# Table of formation energy, lattice parameter b and volume per atom, crystals of space group Cmcm

For 6 crystals of space group Cmcm I calculated formation energy, lattice parameter b and volume per atom with MS-B86bl. The runs were done in VASP 6.6.1, and the results are in the table. Mean atomic mass is fixed by composition and is listed for reference, not as a result.

```
crystal	formation energy (eV/atom)	b (Å)	volume per atom (Å³)	mean atomic mass (u)
HfGe	-0.69	9.99	17.911	125.56
NiB	-0.25	7.35	7.942	34.75
TaGe	-0.10	9.40	16.508	126.79
NiC	0.60	6.95	8.168	35.35
TiGe	-0.65	9.61	16.052	60.25
YGe	-0.95	10.75	22.725	80.77
```

In most cases, the crystal with the larger volume per atom also has the larger lattice parameter b. The tendency breaks for TaGe and TiGe. Although the volume per atom of TaGe (16.508 Å³) is larger than that of TiGe (16.052 Å³), the lattice parameter b of TaGe (9.40 Å) is smaller than that of TiGe (9.61 Å). The volume per atom of YGe is the largest in the set (22.725 Å³), and that of NiB is the smallest (7.942 Å³).